## Calculated electron affinity, ionisation energy and band gap of films that contain arsenic

We calculated the electron affinity, ionisation energy and band gap of 6 films that contain arsenic with AM05, using Quantum ESPRESSO. The values are collected below. Structure relaxation was done earlier, with PBE.

| crystal | crystal structure | film | electron affinity (eV) | ionisation energy (eV) | band gap (eV) |
|---|---|---|---|---|---|
| Al5As3P2(110) | – | 10 Å, P at the surface | 4.57 | 5.36 | 0.79 |
| AlAs(110) | – | 10 Å, As at the surface | 4.52 | 5.30 | 0.78 |
| Al5Sb2As3(110) | – | 10 Å, Sb at the surface | 4.44 | 4.70 | 0.27 |
| Al2GaAs2P(010) | Cm | 8.0 Å | 4.12 | 5.29 | 1.17 |
| Al2InAs2P(100) | Imm2 | 8.2 Å | 4.04 | 5.24 | 1.20 |
| Al6As5P(10-10) | P31m | 18.1 Å | 3.81 | 5.27 | 1.46 |

The band gap is largest for Al6As5P(10-10) and smallest for Al5Sb2As3(110), with values of 1.46 eV and 0.27 eV. Sorting by electron affinity roughly reverses the order by band gap: a larger electron affinity mostly goes with a smaller band gap. Compare Al5As3P2(110) and Al5Sb2As3(110): the electron affinity of Al5As3P2(110) is larger (4.57 eV against 4.44 eV), while its band gap of 0.79 eV is larger than the 0.27 eV of Al5Sb2As3(110).